For 10 indium-doped crystals, the change in volume per atom, distance to the site's neighbours and substitution energy were calculated with PET-MAD-S 1.6, using UPET. The results are gathered in the table below.

```
crystal  crystal structure                      defect  change in volume (%)  mean distance to neighbours (Å)  substitution energy (eV)
SiC                 P6_3mc  In-doped, cell of 48 atoms                   2.3                            2.108                       4.2
MgZnO2                P3m1  In-doped, cell of 32 atoms                   1.9                            2.076                       3.5
TaSiC2              P6_3mc  In-doped, cell of 32 atoms                   3.0                            2.174                       1.9
AlNi             CsCl type  In-doped, cell of 32 atoms                   2.0                            2.572                       1.5
SiGe2C3                 Cm  In-doped, cell of 36 atoms                   1.9                            2.213                       1.2
SiGe                 I-4m2  In-doped, cell of 30 atoms                   2.0                            2.566                       0.6
AlGaAsP               Pmm2  In-doped, cell of 32 atoms                   1.4                            2.568                       0.3
Hf2SnC            P6_3/mmc  In-doped, cell of 32 atoms                   0.3                            3.215                       0.1
SiGe2Sn              P-4m2  In-doped, cell of 32 atoms                  -0.2                            2.597                       0.0
NaAu2          cubic Laves  In-doped, cell of 24 atoms                   1.1                            2.760                       0.0
```

Crystals with a larger distance to the site's neighbours tend to have a lower substitution energy. An exception is In-doped AlNi. Its distance to the site's neighbours (2.572 Å) is larger than that of In-doped SiGe (2.566 Å), while its substitution energy (1.5 eV) is higher than that of In-doped SiGe (0.6 eV). The distance to the site's neighbours ranges from 2.076 Å for In-doped MgZnO2 to 3.215 Å for In-doped Hf2SnC. The defects are neutral, and their energies refer to atoms exchanged with the pure elements.